## Calculated band gap and ionisation energy for films that contain silicon

The table below lists the band gap and ionisation energy of 9 films that contain silicon, calculated with LDA in CP2K. The crystal structures were relaxed beforehand with PBE.

```json
[
  {"crystal": "SiO2(010)", "crystal structure": "Pna2_1", "film": "7.1 Å", "band gap (eV)": 4.154, "ionisation energy (eV)": 8.4},
  {"crystal": "SnSiO4(010)", "crystal structure": "Cmmm", "film": "9.8 Å", "band gap (eV)": 1.070, "ionisation energy (eV)": 7.5},
  {"crystal": "Si3N4(0001)", "crystal structure": "P6_3/m", "film": "5.9 Å", "band gap (eV)": 2.449, "ionisation energy (eV)": 6.6},
  {"crystal": "Si15As2N18(0001)", "crystal structure": "–", "film": "7 Å, As at the surface", "band gap (eV)": 1.214, "ionisation energy (eV)": 5.5},
  {"crystal": "SiPbC2(11-20)", "crystal structure": "P3m1", "film": "3.4 Å", "band gap (eV)": 0.709, "ionisation energy (eV)": 5.2},
  {"crystal": "Si4Ge(100)", "crystal structure": "C2/m", "film": "5.6 Å, H-capped", "band gap (eV)": 1.811, "ionisation energy (eV)": 5.1},
  {"crystal": "TiSiC2(10-10)", "crystal structure": "P6_3mc", "film": "14.0 Å", "band gap (eV)": 0.452, "ionisation energy (eV)": 5.0},
  {"crystal": "CdSiAs2(11-20)", "crystal structure": "R3m", "film": "8.3 Å", "band gap (eV)": 0.331, "ionisation energy (eV)": 5.0},
  {"crystal": "Si2Ge3Sn(11-20)", "crystal structure": "P3m1", "film": "8.2 Å, H-capped", "band gap (eV)": 1.025, "ionisation energy (eV)": 4.4}
]
```

The ionisation energy ranges from 4.4 eV for Si2Ge3Sn(11-20) to 8.4 eV for SiO2(010). As a rule, though not without exception, a crystal with a higher ionisation energy also has a larger band gap. An exception: SnSiO4(010) has a higher ionisation energy than Si4Ge(100) (7.5 eV and 5.1 eV), but the band gap of SnSiO4(010), 1.070 eV, is smaller than that of Si4Ge(100), 1.811 eV.